The table below lists the shear modulus, effective electron mass, transverse speed of sound and longitudinal speed of sound of 7 crystals that contain iodine. All values were calculated with AM05 in SIESTA.

```
crystal	structure	shear modulus (GPa)	electron mass (mₑ)	transverse speed of sound (km/s)	longitudinal speed of sound (km/s)
K4I3Cl	Pm-3m	6	0.37	1.50	2.65
InPbI3	Cmcm	5	0.33	0.94	2.17
K4ICl3	Pm-3m	8	0.43	1.87	3.28
K4HI3	Pm-3m	6	0.63	1.51	2.69
K4H3I	Pm-3m	7	0.53	2.04	3.46
Cs4I3Br	Im-3m	7	0.29	1.29	2.21
Cs4IBr3	Im-3m	8	0.32	1.36	2.35
```

In most cases, a larger effective electron mass goes together with a higher transverse speed of sound. Compare InPbI3 and Cs4I3Br: the effective electron mass is larger for InPbI3 (0.33 mₑ as opposed to 0.29 mₑ), yet the transverse speed of sound of InPbI3 is lower, at 0.94 km/s against 1.29 km/s.